Results for crystals that contain arsenic: minimum direct gaps

The minimum direct gaps in the following table are calculated values. They were obtained with RPBE in Elk 10.4.9 for 7 crystals that contain arsenic. The structures used here come from an earlier relaxation with PBEsol, not with the method of the present calculations. The mean atomic mass follows from the formula of each crystal, so it is not a calculated result.

\begin{tabular}{lrrr}
\hline
crystal & structure & mean atomic mass (u) & minimum direct gap (eV) \\
\hline
Al2GaAsP2 & I-4m2 & 43.43 & 1.8 \\
AlGa2As3 & P3m1 & 65.20 & 0.9 \\
Al4AsP3 & P-43m & 34.47 & 1.4 \\
K2Be2AsP & P-6m2 & 33.69 & 1.3 \\
K2Be2SbAs & P-6m2 & 48.82 & 0.9 \\
Al2GaSb2As & I-4m2 & 73.69 & 0.5 \\
K2Be2BiAs & P-6m2 & 63.35 & 0.4 \\
\hline
\end{tabular}

On the whole, the mean atomic mass falls as the minimum direct gap rises: where the minimum direct gap is larger, the mean atomic mass is mostly lower. Not every pair fits. Take Al2GaAsP2 (minimum direct gap 1.8 eV, mean atomic mass 43.43 u) and K2Be2AsP (minimum direct gap 1.3 eV, mean atomic mass 33.69 u): Al2GaAsP2 has the larger minimum direct gap, yet its mean atomic mass is higher. Among the crystals in the table, 3 contain phosphorus. Their mean minimum direct gap is 1.5 eV, compared with 0.7 eV for all others. With 1.8 eV, the minimum direct gap of Al2GaAsP2 is the largest in this table. The minimum direct gap of K2Be2BiAs, 0.4 eV, is the smallest.